Table of volume per atom and minimum optical phonon frequency: crystals that contain gallium

We calculated the volume per atom and minimum optical phonon frequency of 9 crystals that contain gallium with PET-MAD-S 1.6, using UPET 0.3.1. The results are collected in the table.

```
crystal,structure,volume per atom (Å³),min. optical phonon at Γ (cm⁻¹)
Al3GaO6,Cm,9.690,159.89
Sc3Ga2InN6,C2,10.899,120.87
GaMo2,P6_3/mmc,15.187,-94.67
Al2Ga4Sb3N3,Cm,18.305,-51.13
LaYGa4Pt4,P4mm,18.951,37.65
ZnGaCuSb2,Pmmm,21.207,-35.05
Al2GaSbAs2,I-4m2,25.006,70.72
AlGa3Sb3P,Pmm2,26.638,56.18
AlGa4Sb5,R3m,29.035,32.63
```

The minimum optical phonon frequency ranges from -94.67 cm⁻¹ for GaMo2 to 159.89 cm⁻¹ for Al3GaO6. For this set of crystals, the volume per atom and the minimum optical phonon frequency appear to vary independently of each other.

In the phonon table, a negative frequency stands for an imaginary one. An imaginary frequency means that the structure is not stable in this form.